**Calculated volume per atom and density of crystals that contain platinum**

For 11 crystals that contain platinum, the volume per atom and density were computed with PBE, using Quantum ESPRESSO. The results are given in the table.

\begin{tabular}{lrrr}
\hline
crystal & structure & volume per atom (Å³) & density (g/cm³) \\
\hline
ZrPtSi & half-Heusler & 19.2 & 9.08 \\
CuPt3 & Cu3Au type & 14.7 & 18.27 \\
PdPtRu2Si4 & Pm & 14.3 & 8.96 \\
CoNiPtSi6 & Imm2 & 14.1 & 6.30 \\
Ni2Pt4Si3 & Amm2 & 13.6 & 13.29 \\
FeNi3PdPt3 & P-4m2 & 13.5 & 14.21 \\
Al6Co3AgPt2 & P-3m1 & 13.5 & 8.59 \\
FeNi2Pt & Pmm2 & 12.5 & 12.22 \\
Fe3CoNi5Pt3 & Pmm2 & 12.5 & 12.22 \\
Fe3Co2Pt & Cmmm & 12.4 & 10.69 \\
Co6PdPtSi8 & R3 & 11.8 & 7.77 \\
\hline
\end{tabular}

- Of all the crystals listed, ZrPtSi has the largest volume per atom, at 19.2 Å³. The smallest value belongs to Co6PdPtSi8, at 11.8 Å³.
- We see no clear trend connecting the density to the volume per atom here.
- Density here is computed as the mean atomic mass in u divided by the volume per atom in Å³, and then multiplied by 1.6605 to express it in g/cm³.
- The mean volume per atom is 12.9 Å³ for the 5 crystals that contain cobalt and 14.6 Å³ for all others.